We begin with a table of 11 crystals that contain phosphorus. It shows the minimum optical phonon frequency, effective hole mass and mean nearest-neighbour distance of each crystal, calculated in the unnamed code with r2SCAN.

| crystal | structure | min. optical phonon at Γ (cm⁻¹) | hole mass (mₑ) | mean nearest-neighbour distance (Å) |
|---|---|---|---|---|
| B2PN | P-4m2 | 425.6 | 0.275 | 1.74 |
| AlB3P4 | P-43m | 229.5 | 0.284 | 2.06 |
| Ga4P3N | P-4m2 | 89.6 | 0.231 | 2.23 |
| AlGa5As2P4 | P3m1 | 45.0 | 0.229 | 2.35 |
| ZrTiCo2P2 | P-4m2 | 165.3 | 1.060 | 2.39 |
| AlGaInP3 | P3m1 | 61.1 | 0.272 | 2.39 |
| Ga4As3P | Amm2 | 65.4 | 0.147 | 2.41 |
| Ga4SbAsP2 | I-42m | 85.5 | 0.156 | 2.43 |
| Al5Sb3P2 | R3m | 43.9 | 0.257 | 2.49 |
| In3AsP2 | P-4m2 | 43.6 | 0.128 | 2.58 |
| In4SbAsP2 | I-42m | 56.1 | 0.073 | 2.62 |

There is a general tendency for the effective hole mass to be smaller where the mean nearest-neighbour distance is larger. The tendency does not hold for every pair. Compare ZrTiCo2P2 and Ga4P3N: ZrTiCo2P2 has the larger mean nearest-neighbour distance (2.39 Å against 2.23 Å), while its effective hole mass is larger (1.060 mₑ against 0.231 mₑ). Al5Sb3P2 and AlGa5As2P4 likewise do not follow the pattern. Of the two, Al5Sb3P2 has the larger mean nearest-neighbour distance (2.49 Å, compared with 2.35 Å for AlGa5As2P4). Its effective hole mass, however, is larger, with 0.257 mₑ for Al5Sb3P2 and 0.229 mₑ for AlGa5As2P4. Of the crystals in the table, ZrTiCo2P2 has the largest effective hole mass, 1.060 mₑ, and In4SbAsP2 has the smallest, 0.073 mₑ.